For 8 crystals that contain indium, the extinction coefficient at 589 nm, onset of strong absorption and refractive index at 589 nm were computed with VASP using r2SCAN (shifted to the evGW0@r2SCAN gap). The values are collected in the table below. Unlike the other columns, the mean atomic mass requires no calculation, since it is fixed by the formula.

| crystal | structure | extinction coefficient at 589 nm | onset of absorption above 10 per μm (eV) | refractive index at 589 nm | mean atomic mass (u) |
|---|---|---|---|---|---|
| Sc2In2As3F3 | C2 | 0.711 | 1.925 | 3.8 | 60.13 |
| AlGa4In3As8 | Pm | 0.198 | 2.591 | 3.6 | 78.11 |
| Sc2In2P3F3 | C2 | 0.210 | 2.436 | 3.2 | 46.95 |
| InAgSe2 | I-42d | 0.447 | 2.144 | 2.9 | 95.16 |
| AlGa4In3N8 | Pm | 0.140 | 3.282 | 2.6 | 47.65 |
| Sc2In2N3F3 | C2 | 0.000 | 3.777 | 2.3 | 41.86 |
| Mg2InAgS4 | I-42m | 0.000 | 4.204 | 2.2 | 49.94 |
| Mg4GaInAg2S8 | Amm2 | 0.000 | 4.400 | 2.2 | 47.12 |

- A higher refractive index at 589 nm generally goes along with a lower onset of strong absorption in this table.
- A comparison of AlGa4In3As8 with InAgSe2 runs the other way. With 3.6 against 2.9, the refractive index at 589 nm of AlGa4In3As8 is higher, while its onset of strong absorption, 2.591 eV against 2.144 eV, is higher.
- A mean refractive index at 589 nm of 2.4 holds for the 3 crystals that contain silver, and one of 3.1 for all other entries.
- Replacing one element by the next member below it in the same group, as in Sc2In2N3F3 2.3, Sc2In2P3F3 3.2, Sc2In2As3F3 3.8, raises the refractive index at 589 nm at every step.